# Data brief: ionisation energy and band gap of films with (11-20) faces

Calculated values of ionisation energy and band gap are given for 8 films with (11-20) faces. The calculations used r2SCAN+D3(BJ)-ATM in the unnamed code. The geometries used were relaxed with r2SCAN in advance.

```
crystal             crystal structure   film  ionisation energy (eV)  band gap (eV)
LiNbO2(11-20)                P6_3/mmc  5.7 Å                     2.8            0.2
AlGa4As5(11-20)                   R3m  8.0 Å                     5.3            1.3
AlGa2AsP2(11-20)                 P3m1  7.9 Å                     5.6            1.5
Cd3Hg2Se2S3(11-20)                R3m  4.3 Å                     5.9            1.9
ZnCdSe2(11-20)                   P3m1  6.2 Å                     6.1            2.4
Zn4SeS3(11-20)                   P3m1  9.6 Å                     6.2            2.9
GaInS3(11-20)                     R3c  9.5 Å                     6.8            1.5
TiO2(11-20)                    P6_222  6.7 Å                     7.2            3.2
```

TiO2(11-20) has the largest band gap (3.2 eV), while LiNbO2(11-20) has the smallest band gap (0.2 eV). As a tendency, a larger band gap goes with a higher ionisation energy. ZnCdSe2(11-20) and GaInS3(11-20) run against this: ZnCdSe2(11-20) has the larger band gap (2.4 eV against 1.5 eV), yet its ionisation energy is lower, 6.1 eV against 6.8 eV. Splitting the table, the 3 crystals that contain selenium give a mean band gap of 2.4 eV, and the rest give 1.5 eV.